Table of density and volume per atom for crystals that contain lanthanum

For 6 crystals that contain lanthanum, density and volume per atom were calculated with r2SCAN+rVV10 using the unnamed plane-wave code and are tabulated below. The formula alone gives the mean atomic mass. It is not a calculated result.

<table>
<tr><th>crystal</th><th>density (g/cm³)</th><th>volume per atom (Å³)</th><th>mean atomic mass (u)</th></tr>
<tr><td>LaTlO2 (P4/nmm)</td><td>8.06</td><td>19.3</td><td>93.82</td></tr>
<tr><td>LaB6 (Pm-3m)</td><td>4.74</td><td>10.2</td><td>29.11</td></tr>
<tr><td>La2O3 (P-3m1)</td><td>6.66</td><td>16.2</td><td>65.16</td></tr>
<tr><td>LaAgS2 (R-3m)</td><td>5.65</td><td>22.8</td><td>77.72</td></tr>
<tr><td>LaAlS3 (cubic perovskite)</td><td>4.33</td><td>20.1</td><td>52.41</td></tr>
<tr><td>LaTlS2 (P4/mmm)</td><td>6.33</td><td>26.7</td><td>101.85</td></tr>
</table>

The volume per atom is largest for LaTlS2 (26.7 Å³) and smallest for LaB6 (10.2 Å³). Where the mean atomic mass is higher, the volume per atom is mostly larger as well.

LaTlO2 is an exception: its mean atomic mass is higher than that of LaAgS2 (93.82 u against 77.72 u), yet its volume per atom is smaller (19.3 Å³ against 22.8 Å³). For the 3 crystals that contain sulfur, the volume per atom averages 23.2 Å³. The remaining crystals average 15.2 Å³.